Calculations with the unnamed plane-wave code at the PBE level yielded the mean nearest-neighbour distance, density and formation energy reported below for 12 crystals of three elements. The column of mean atomic masses is derived from the formulas and is not a result of the calculations.

| crystal | structure | mean nearest-neighbour distance (Å) | density (g/cm³) | formation energy (eV/atom) | mean atomic mass (u) |
|---|---|---|---|---|---|
| CoPO4 | P3_121 | 1.601 | 2.941 | -1.587 | 25.65 |
| HfSi2N4 | Pm | 1.798 | 5.568 | -0.999 | 41.53 |
| GaB6As | C2 | 1.823 | 3.983 | 0.026 | 26.19 |
| ZrSnO4 | I4_1/a | 2.027 | 6.436 | -2.438 | 45.66 |
| Zr3TiO8 | I4/mmm | 2.159 | 5.792 | -3.171 | 37.46 |
| MgCd5O6 | P3m1 | 2.159 | 5.849 | -1.247 | 56.86 |
| In8PN7 | Cm | 2.206 | 6.331 | 0.145 | 65.47 |
| LiAgO | half-Heusler | 2.342 | 5.491 | -0.644 | 43.60 |
| GaIn3As4 | R3m | 2.605 | 5.264 | -0.247 | 89.23 |
| HgCdSe2 | R3m | 2.692 | 6.473 | -0.419 | 117.74 |
| K2PdBr4 | P4/mmm | 2.757 | 3.324 | -1.266 | 72.03 |
| CaLa3Sn2 | P-3m1 | 3.338 | 5.979 | -0.589 | 115.70 |

- In general, a larger mean nearest-neighbour distance goes along with a higher mean atomic mass in this set.
- This trend does not hold for every pair, however. Of LiAgO and MgCd5O6, LiAgO has the larger mean nearest-neighbour distance (2.342 Å against 2.159 Å), yet its mean atomic mass (43.60 u) is lower than that of MgCd5O6 (56.86 u).
- The mean nearest-neighbour distance ranges from 1.601 Å for CoPO4 to 3.338 Å for CaLa3Sn2.